# A table of Debye temperature and mean nearest-neighbour distance for crystals of two elements

For 14 crystals of two elements we list here the Debye temperature and mean nearest-neighbour distance, which were obtained from calculations with PBEsol, carried out in the unnamed plane-wave code. Unlike the other columns, the mean atomic mass requires no calculation of this kind, since it is fixed by the formula alone.

```
crystal    structure  elastic Debye temperature (K)  mean atomic mass (u)  mean nearest-neighbour distance (Å)
Cr2N           P-31m                          747.3                    39                                1.900
NbO2          I4_1/a                          556.2                    42                                1.950
IrP3            Im-3                          523.7                    71                                2.270
FeCo3     Cu3Au type                          500.1                    58                                2.466
Pd3Si2         P-3m1                          274.3                    75                                2.470
IrGe            C2/m                          339.3                   132                                2.497
Ti3Cu          Pm-3n                          434.9                    52                                2.536
V7Rh           Im-3m                          360.9                    57                                2.559
LiPt5         P6/mmm                          286.6                   164                                2.696
Pd3Mo         I4/mmm                          405.6                   104                                2.706
AgMo3         P4/mmm                          337.8                    99                                2.708
ScCu       CsCl type                          369.6                    54                                2.779
Bi2Se3         P-3m1                          140.4                   131                                2.889
LaPt2    cubic Laves                          271.1                   176                                2.897
```

Comparing the mean atomic mass with the Debye temperature, one finds that a higher mean atomic mass goes with a lower Debye temperature in most of the table. A departure from this tendency is seen for IrP3 and ScCu. Of the two, IrP3 has the higher mean atomic mass, 71 u compared with 54 u, whereas its Debye temperature, 523.7 K, is higher than the 369.6 K of ScCu.